**Mean nearest-neighbour distance, formation energy and density across crystals that contain phosphorus**

The table lists mean nearest-neighbour distance, formation energy and density for 16 crystals that contain phosphorus, calculated at the PET-OMat-S level with UPET. Mean atomic masses are taken from the formulas rather than computed.

```
crystal	mean nearest-neighbour distance (Å)	formation energy (eV/atom)	mean atomic mass (u)	density (g/cm³)
InB3P2N2 (P3m1)	1.8412	-0.0448	30	4.337
Si3P2N2 (P2_1/m)	1.8925	-0.3841	25	2.775
Na2PH2Cl (Pm)	2.1041	-0.6650	19	1.692
CrWPN (P3m1)	2.2046	-0.2976	70	10.259
MgCo6P4 (P-6m2)	2.2732	-0.6454	46	6.663
WP (P6_3/mmc)	2.3727	0.2822	107	9.889
Mg2ZnP2 (I4/mmm)	2.3887	-0.3543	35	2.739
Al8SbP7 (Cm)	2.3949	-0.5371	35	2.632
Al2GaInP4 (Pm)	2.3994	-0.4584	45	3.395
Al4As3P (Cm)	2.4355	-0.5096	45	3.307
V6As5P (P-62m)	2.4441	-0.5102	59	6.564
GaIn2AsP2 (P3m1)	2.4979	-0.2675	73	4.720
Mo6As5P (P-62m)	2.5159	-0.2922	82	8.494
GaInBiP (R3m)	2.5342	-0.0915	106	5.920
In3AsP2 (Imm2)	2.5955	-0.2288	80	4.850
Ca3AgAu2Sb2P (Pm)	2.8326	-0.7445	100	7.085
```

A larger mean nearest-neighbour distance tends to go with a higher mean atomic mass. The trend does not hold for V6As5P and WP: with a larger mean nearest-neighbour distance (2.4441 Å against 2.3727 Å), V6As5P has a lower mean atomic mass (59 u against 107 u).

Similar mean nearest-neighbour distance (2.3727 Å for WP, 2.3949 Å for Al8SbP7) does not imply similar mean atomic mass here: 107 u against 35 u. The mean nearest-neighbour distance is largest for Ca3AgAu2Sb2P, at 2.8326 Å, and smallest for InB3P2N2, at 1.8412 Å.